**Crystals that contain tungsten compared by formation energy, volume per atom and density**

Here are 8 crystals that contain tungsten with their formation energy, volume per atom and density. Every value comes from an r2SCAN calculation in VASP.

| crystal | structure | formation energy (eV/atom) | volume per atom (Å³) | density (g/cm³) |
|---|---|---|---|---|
| TaCo6W | P-6m2 | 0.0170 | 11.44 | 13.04 |
| W2C | Pnnm | -0.0249 | 12.48 | 16.84 |
| Mg3WO6 | R-3 | -2.7893 | 10.87 | 5.39 |
| NiPtW2 | Pmm2 | -0.0548 | 14.34 | 17.99 |
| Nb5W3 | Cmm2 | -0.0251 | 17.10 | 12.33 |
| TaW2MoN4 | P-3m1 | -0.5252 | 10.25 | 14.18 |
| NbW2C3 | P3m1 | 0.2864 | 13.09 | 10.50 |
| W3MoSi6Ge2 | C2/m | -0.2203 | 13.82 | 9.62 |

The density spans from Mg3WO6, at 5.39 g/cm³, to NiPtW2, at 17.99 g/cm³. Knowing the formation energy here tells you little about the density.